# Computed band gaps for crystals of space group Cm

Below are calculated values for 10 crystals of space group Cm. The table gives the band gaps, computed with LDA in SIESTA 5.4.2. The structures used here were relaxed with rVV10 before these calculations were made. Unlike the other columns, the mean atomic mass was not calculated. It is taken from the formula. Band gaps from LDA are usually smaller than measured ones.

| crystal | band gap (eV) | mean atomic mass (u) |
|---|---|---|
| AlBN2 | 0.758 | 16 |
| V2MoO8 | 0.816 | 30 |
| CrW2MoO12 | 1.129 | 44 |
| ZrSeS | 0.461 | 67 |
| GaInSbN | 0.000 | 80 |
| WSnSe2S2 | 0.000 | 87 |
| ReSnSe2S2 | 0.000 | 88 |
| Mo2Te2SeS | 0.491 | 93 |
| Sn2Te2SeS | 0.000 | 101 |
| SnSb2Te3S | 0.000 | 111 |

Of the crystals in the table, 3 contain molybdenum. They average 0.812 eV in band gap. The remaining crystals average 0.174 eV. The band gap and the mean atomic mass tend to move in opposite directions. A larger band gap usually comes with a lower mean atomic mass. Mo2Te2SeS and GaInSbN go against this. Mo2Te2SeS has a larger band gap (0.491 eV against 0.000 eV), yet its mean atomic mass is higher (93 u against 80 u).